For 14 films that contain silicon we compute the electron affinity, ionisation energy and surface energy relative to the bulk and H2 with PBEsol in GPAW 26.7.0. The table gives the values.

```
crystal         crystal structure              film  electron affinity (eV)  ionisation energy (eV)  surface energy against bulk and H2 (J/m²)
SiC(110)              zinc blende  12.3 Å, H-capped                   3.377                   5.064                                        0.0
Si5Sn(11-20)                 P3m1   4.0 Å, H-capped                   3.053                   5.044                                        0.1
SiGe3Sn2(010)                  Cm   4.2 Å, H-capped                   3.171                   4.917                                        0.3
Si4GeSn(010)                   Cm   6.0 Å, H-capped                   3.387                   4.775                                        0.2
Si3Ge2Sn(010)                Imm2   4.0 Å, H-capped                   3.282                   4.741                                        0.3
Si2Ge3Sn(100)               I-4m2   4.1 Å, H-capped                   3.293                   4.674                                        0.3
SiSn3(11-20)                 P3m1   8.8 Å, H-capped                   3.540                   4.670                                        0.3
SiSn(010)                    Amm2   8.4 Å, H-capped                   3.512                   4.582                                        0.4
SiGe(10-10)              wurtzite   6.8 Å, H-capped                   3.559                   4.529                                        0.2
SiGe2Sn(11-20)                R3m   8.2 Å, H-capped                   3.521                   4.521                                        0.3
SiGeSn2(11-20)                R3m   8.5 Å, H-capped                   3.817                   4.510                                        0.2
SiGe4Sn(010)                 Imm2   6.2 Å, H-capped                   3.516                   4.470                                        0.3
SiGe3(11-20)                 P3m1  11.9 Å, H-capped                   3.529                   4.382                                        0.3
Si5C(100)                   I-4m2   7.1 Å, H-capped                   3.987                   4.039                                       -0.3
```

Among the crystals, Si5C(100) reaches the largest electron affinity with 3.987 eV, while Si5Sn(11-20) shows the smallest electron affinity with 3.053 eV. Sorting by electron affinity, we find that the ionisation energy mostly falls as the electron affinity rises. A case that does not fit is the comparison of SiSn3(11-20) (electron affinity 3.540 eV, ionisation energy 4.670 eV) with SiGe4Sn(010) (electron affinity 3.516 eV, ionisation energy 4.470 eV), where the larger electron affinity is accompanied by a higher ionisation energy.